## Table of crystals that contain strontium: elastic constant C44 and longitudinal speed of sound

The table lists the elastic constant C44 and longitudinal speed of sound of 17 crystals that contain strontium. All values were calculated with PBEsol in VASP.

| crystal | structure | C44 (GPa) | longitudinal speed of sound (km/s) |
|---|---|---|---|
| Sr3V2O8 | R-3m | 32.3 | 5.57 |
| CsSrF3 | cubic perovskite | 13.3 | 4.10 |
| Sr2ZrSnO6 | Fm-3m | 77.6 | 7.00 |
| SrSiAs2 | I-42d | 17.9 | 4.13 |
| SrAg2Ge2 | I4/mmm | 42.1 | 4.13 |
| RbSr2AsBr2 | P-6m2 | 13.0 | 3.29 |
| SrNiO2 | P4/mmm | 65.3 | 6.21 |
| SrAgTeF | P4/nmm | 27.4 | 3.61 |
| SrCa2Sb2 | P-3m1 | 25.5 | 3.77 |
| Sr3SeS2 | P-3m1 | 41.4 | 4.81 |
| SrCo2 | cubic Laves | 18.9 | 3.83 |
| Sr3SiO | Pm-3m | 39.2 | 5.13 |
| SrSiO3 | cubic perovskite | 222.9 | 8.80 |
| SrGa2H2 | P-3m1 | 47.6 | 4.74 |
| SrHfS3 | cubic perovskite | 28.9 | 5.21 |
| BaSr2CaSb2O | I4mm | 19.1 | 3.81 |
| SrAl2P2 | P6_3/mmc | 41.5 | 6.51 |

The longitudinal speed of sound ranges from 3.29 km/s for RbSr2AsBr2 to 8.80 km/s for SrSiO3. Crystals with a higher longitudinal speed of sound mostly have a higher elastic constant C44 as well. This is a tendency, not a strict rule.

SrHfS3 is an exception. Its longitudinal speed of sound is higher than that of SrAg2Ge2 (5.21 km/s against 4.13 km/s). Yet its elastic constant C44, 28.9 GPa, is lower than that of SrAg2Ge2, 42.1 GPa. If only the 6 crystals that contain oxygen are taken, the mean longitudinal speed of sound is 6.09 km/s. For the others, the mean is 4.38 km/s.